## Table of change in volume per atom and distance to the site's neighbours for point defects in crystals that contain gallium

Listed here are change in volume per atom and distance to the site's neighbours for 10 point defects in crystals that contain gallium. The values were obtained from calculations with SCAN in GPAW 26.7.0.

| crystal | crystal structure | defect | change in volume (%) | mean distance to neighbours (Å) |
|---|---|---|---|---|
| Ga6Sb2As3P | Pmm2 | 16.7% Sn | 5.88 | 2.72 |
| Ga2In5P7 | Imm2 | Pb-doped, cell of 28 atoms | 1.70 | 2.70 |
| GaIn3P4 | Amm2 | 25% Se | 6.81 | 2.65 |
| GaSb | zinc blende | 25% Si | 0.82 | 2.64 |
| Ga2Cu | P4/mmm | 25% Si | −1.09 | 2.62 |
| GaP | I-4m2 | 25% Sn, +2.4% biaxial strain in the (001) plane | 5.42 | 2.60 |
| Ga3Ir | P4_2/mnm | 25% Mn | −1.44 | 2.40 |
| Ga2AsP | R3m | 12.5% Si | −0.52 | 2.35 |
| GaN | rock salt | 12.5% Co | −1.97 | 2.07 |
| Ga2PN | P3m1 | 25% Si | −1.86 | 1.74 |

Ga6Sb2As3P with 16.7% Sn shows the largest distance to the site's neighbours of the table and Ga2PN with 25% Si the smallest. Where the distance to the site's neighbours is larger, the change in volume per atom is usually larger too. One exception is given by GaSb with 25% Si and GaP with 25% Sn, with values of distance to the site's neighbours of 2.64 Å and 2.60 Å and values of change in volume per atom of 0.82 % and 5.42 %. Here the crystal with the larger distance to the site's neighbours, GaSb with 25% Si, has the smaller change in volume per atom. For GaIn3P4 with 25% Se and Ga2Cu with 25% Si, the values of distance to the site's neighbours lie close together (2.65 Å, 2.62 Å), whereas those of change in volume per atom do not (6.81 %, −1.09 %).